Results for crystals of space group P-1: density and volume per atom

For 17 crystals of space group P-1, the density and volume per atom were calculated with PBE, using the unnamed code, and are collected in the following table. The column with the mean atomic mass is given by the formula alone and is not a calculated result.

| crystal | mean atomic mass (u) | density (g/cm³) | volume per atom (Å³) |
|---|---|---|---|
| Sc4Si | 41.58 | 3.2 | 21.88 |
| Be | 9.01 | 1.9 | 7.94 |
| NaLaMnMoO6 | 40.88 | 5.6 | 12.17 |
| ScAuC2N2 | 48.99 | 5.1 | 15.86 |
| Sb | 121.76 | 5.8 | 34.90 |
| BF | 14.90 | 2.0 | 12.25 |
| B2C | 11.21 | 2.4 | 7.62 |
| YPtC2N2 | 56.00 | 5.7 | 16.43 |
| Bi6Te | 197.35 | 9.2 | 35.78 |
| WCl2F4 | 47.25 | 3.0 | 26.54 |
| WCl4F2 | 51.95 | 2.7 | 32.23 |
| Hg3H | 150.69 | 11.2 | 22.35 |
| WSe2 | 113.93 | 7.8 | 24.28 |
| TiSi | 37.98 | 4.1 | 15.55 |
| C2N | 12.68 | 3.3 | 6.31 |
| SnO3 | 41.68 | 4.9 | 14.12 |
| Al | 26.98 | 2.7 | 16.50 |

The density and the mean atomic mass broadly rise together: the crystals with a higher density mostly have a higher mean atomic mass. This does not hold for NaLaMnMoO6 and WCl4F2. The density of NaLaMnMoO6 is higher (5.6 g/cm³ against 2.7 g/cm³), but its mean atomic mass is lower, at 40.88 u against 51.95 u. The heavier atoms of WCl4F2 would by themselves give a higher density. This is outweighed, however, by a volume per atom of 32.23 Å³, against 12.17 Å³ for NaLaMnMoO6, and since density is mean atomic mass divided by volume per atom, WCl4F2 ends up the less dense of the two. The density is highest for Hg3H (11.2 g/cm³) and lowest for Be (1.9 g/cm³). It cannot be concluded from these calculations that all of the crystals can be made. Some of them have so far existed only on paper.